The table below covers 9 sulfur-doped crystals. Its columns give the gap between filled and empty levels, distance to the site's neighbours and change in volume per atom. None of these values was measured. They come from r2SCAN calculations in the unnamed plane-wave code.

| crystal | crystal structure | defect | gap between filled and empty levels (eV) | mean distance to neighbours (Å) | change in volume (%) |
|---|---|---|---|---|---|
| CdAs2 | I4_122 | S-doped, cell of 24 atoms | 0.000 | 2.598 | 0.598 |
| MgCdPI | P3m1 | S-doped, −1% biaxial strain in the (0001) plane, cell of 36 atoms | 0.000 | 2.546 | 0.418 |
| Sr3MoO6 | P2_1/c | S-doped, cell of 40 atoms | 2.212 | 2.530 | 2.120 |
| MgSe | zinc blende | S-doped, cell of 54 atoms | 3.343 | 2.483 | -0.541 |
| SiGe | wurtzite | S-doped, cell of 36 atoms | 0.000 | 2.441 | -0.163 |
| ZrO2 | Pca2_1 | S-doped, cell of 24 atoms | 3.392 | 2.438 | 3.376 |
| CdSnO3 | R-3 | S-doped, cell of 40 atoms | 1.374 | 2.430 | 2.769 |
| Ba2In2O5 | Ima2 | S-doped, cell of 36 atoms | 1.316 | 2.427 | 3.457 |
| ScVO4 | I4_1/amd | S-doped, cell of 36 atoms | 2.250 | 2.044 | 3.358 |

S-doped CdAs2 has the largest distance to the site's neighbours in the table, at 2.598 Å. S-doped ScVO4 has the smallest distance to the site's neighbours, at 2.044 Å. Compare the distance to the site's neighbours with the change in volume per atom. On the whole, a larger distance to the site's neighbours comes with a smaller change in volume per atom. S-doped CdAs2 and S-doped MgSe break the pattern. S-doped CdAs2 has the larger distance to the site's neighbours, at 2.598 Å against 2.483 Å. Its change in volume per atom, 0.598 %, is larger than the -0.541 % of S-doped MgSe.